## Effective hole mass, Poisson's ratio and Young's modulus of crystals of three elements

For 10 crystals of three elements, the effective hole mass, Poisson's ratio and Young's modulus were calculated with LDA, using Quantum ESPRESSO 7.5, and the results are collected in the following table.

| crystal | structure | hole mass (mₑ) | Poisson's ratio | Young's modulus (GPa) |
|---|---|---|---|---|
| MgGeN2 | I-42d | 0.57 | 0.29 | 213 |
| HfSeS | P3m1 | 0.27 | 0.21 | 69 |
| B2PN | P-4m2 | 0.25 | 0.15 | 511 |
| Ca4Se3O | Pm-3m | 0.47 | 0.23 | 105 |
| Al4AsP3 | R3m | 0.33 | 0.27 | 117 |
| InBN2 | P-4m2 | 0.33 | 0.28 | 309 |
| LiSbTe2 | R-3m | 0.49 | 0.25 | 59 |
| MgZn2Se3 | P3m1 | 0.27 | 0.34 | 63 |
| MgHgS2 | R3m | 0.24 | 0.38 | 46 |
| Ba3MgO4 | Pm-3m | 0.78 | 0.29 | 117 |

In these data, knowledge of the effective hole mass gives little indication of the Young's modulus. Ba3MgO4 stands at the upper end of the range, with an effective hole mass of 0.78 mₑ, and MgHgS2 at the lower end, with 0.24 mₑ.